**Computed band gaps of crystals of space group P3m1 that contain nitrogen**

For 9 crystals of space group P3m1 that contain nitrogen I calculated the band gaps with G0W0@PBE, running the calculations in VASP. The results are in the table that follows. For the structures themselves I relied on a prior relaxation with PBE. I did not calculate the mean atomic mass. It comes directly from the chemical formula.

| crystal | band gap (eV) | mean atomic mass (u) |
|---|---|---|
| Ga2InN3 | 0.9 | 49.38 |
| YInN2 | 1.0 | 57.94 |
| Ga3InN4 | 1.2 | 47.50 |
| ScInPN | 1.7 | 51.19 |
| YScInN3 | 2.0 | 48.45 |
| AlBPN | 2.2 | 20.69 |
| Sc2AlInN4 | 2.4 | 35.97 |
| AlGaBN3 | 4.1 | 24.92 |
| Al2GaN3 | 4.2 | 27.62 |

The band gap ranges from 0.9 eV for Ga2InN3 to 4.2 eV for Al2GaN3. A higher mean atomic mass usually goes with a smaller band gap here. Compare Al2GaN3 with AlBPN. Although Al2GaN3 has the higher mean atomic mass, 27.62 u against 20.69 u, its band gap of 4.2 eV is larger than that of AlBPN, 2.2 eV.